# Table of density and lattice parameter a for crystals with the rutile structure

This table holds calculated values, not measured ones: the density and lattice parameter a of 10 crystals with the rutile structure, obtained with RPBE in VASP. The column for mean atomic mass needs no calculation. It follows from the formula of each crystal.

<table>
<tr><th>crystal</th><th>density (g/cm³)</th><th>a (Å)</th><th>mean atomic mass (u)</th></tr>
<tr><td>VO2</td><td>4.5</td><td>4.6341</td><td>28</td></tr>
<tr><td>RuSn2</td><td>7.5</td><td>6.6742</td><td>113</td></tr>
<tr><td>WO2</td><td>10.4</td><td>5.0257</td><td>72</td></tr>
<tr><td>NbO2</td><td>5.5</td><td>5.0338</td><td>42</td></tr>
<tr><td>GeO2</td><td>5.7</td><td>4.5471</td><td>35</td></tr>
<tr><td>MgO2</td><td>2.5</td><td>4.8241</td><td>19</td></tr>
<tr><td>SiO2</td><td>4.1</td><td>4.2664</td><td>20</td></tr>
<tr><td>SnO2</td><td>6.5</td><td>4.8731</td><td>50</td></tr>
<tr><td>TaO2</td><td>9.7</td><td>5.0303</td><td>71</td></tr>
<tr><td>TiO2</td><td>4.0</td><td>4.6901</td><td>27</td></tr>
</table>

Crystals with a larger lattice parameter a mostly have a higher mean atomic mass as well. MgO2 and GeO2 go against this: with 4.8241 Å against 4.5471 Å, MgO2 has the larger lattice parameter a, while its mean atomic mass (19 u) is lower than that of GeO2 (35 u). The lattice parameter a ranges from 4.2664 Å for SiO2 to 6.6742 Å for RuSn2.